## Crystals of space group P4/mmm that contain oxygen compared by effective electron mass and minimum direct gap

vdW-DF-cx calculations in SIESTA gave the effective electron mass and minimum direct gap listed here for 6 crystals of space group P4/mmm that contain oxygen. The geometries come from an earlier relaxation with r2SCAN.

```
crystal,electron mass (mₑ),minimum direct gap (eV)
BaSrHf2O6,0.456,3.9
LaYAl2O6,0.491,3.5
BaSrTi2O6,0.558,2.0
LaYSc2O6,0.608,2.6
LaYIn2O6,0.670,2.3
LaLu2YO6,0.701,1.1
```

The effective electron mass ranges from 0.456 mₑ for BaSrHf2O6 to 0.701 mₑ for LaLu2YO6. Broadly, effective electron mass and minimum direct gap run opposite, so a larger effective electron mass usually means a smaller minimum direct gap. The trend fails for LaYSc2O6 against BaSrTi2O6. With the larger effective electron mass (0.608 mₑ against 0.558 mₑ), LaYSc2O6 has the larger minimum direct gap (2.6 eV against 2.0 eV).